# Data set of crystals of space group P-4m2 with maximum atomic spin moments

With PBEsol in VASP 6.6.1, the maximum atomic spin moments were calculated for 8 crystals of space group P-4m2. The table collects the results. The column for mean atomic mass comes straight from the formula of each crystal, not from the calculations.

```
crystal	mean atomic mass (u)	max. spin moment of an atom (μB)
CrPt2W5	170	0.9
MnHgTe2	128	4.2
Y2MnFePb2	117	3.4
Ce2FeIrSi2	97	0.6
Nb5CrGa2	82	1.4
NbMnCo3Cu3	64	3.4
CrFe2Co2Ni7	58	2.8
TiNbAl3Co3	50	0.8
```

Of all entries, MnHgTe2 has the largest maximum atomic spin moment (4.2 μB) and Ce2FeIrSi2 the smallest (0.6 μB). Sorting the entries by maximum atomic spin moment does not put them in any recognisable order of mean atomic mass. Averaged over the 3 crystals that contain manganese, the maximum atomic spin moment is 3.7 μB, against 1.3 μB for the rest. These results say nothing about whether each crystal can be made. A number of them exist only on paper.